## Calculated volume per atom and maximum atomic spin moment of crystals that contain calcium

PBE+U calculations performed in VASP 6.6.1 provide the volume per atom and maximum atomic spin moment of the 8 crystals that contain calcium collected here. Of the quantities in the table, the mean atomic mass alone is fixed by the formula and is not a calculated result.

```
crystal             volume per atom (Å³)  max. spin moment of an atom (μB)  mean atomic mass (u)
Ca5HfMn4O15 (R-3m)                 11.36                              2.94                 33.54
Ca2FeP2O8 (C2/m)                   13.55                              3.75                 25.07
Ca6V3FeO12 (R32)                   12.25                              3.73                 29.14
CaNbCrO5 (C2/c)                    13.77                              2.85                 33.12
Ca2V2O7 (P-1)                      13.82                              0.00                 26.73
Ca3InCoO6 (R-3c)                   12.15                              0.00                 35.45
CaVCuF6 (P-31c)                    14.02                              1.99                 29.84
Ca2GdIn2P4 (Pnnm)                  24.10                              6.94                 65.66
```

Volume per atom and maximum atomic spin moment do not appear to be related in any clear way here. No crystal in the table exceeds the volume per atom of Ca2GdIn2P4 (24.10 Å³), and none falls below that of Ca5HfMn4O15 (11.36 Å³). Although the volume per atom of Ca2FeP2O8, 13.55 Å³, is almost equal to that of Ca2V2O7, 13.82 Å³, their maximum atomic spin moments differ clearly, at 3.75 μB and 0.00 μB.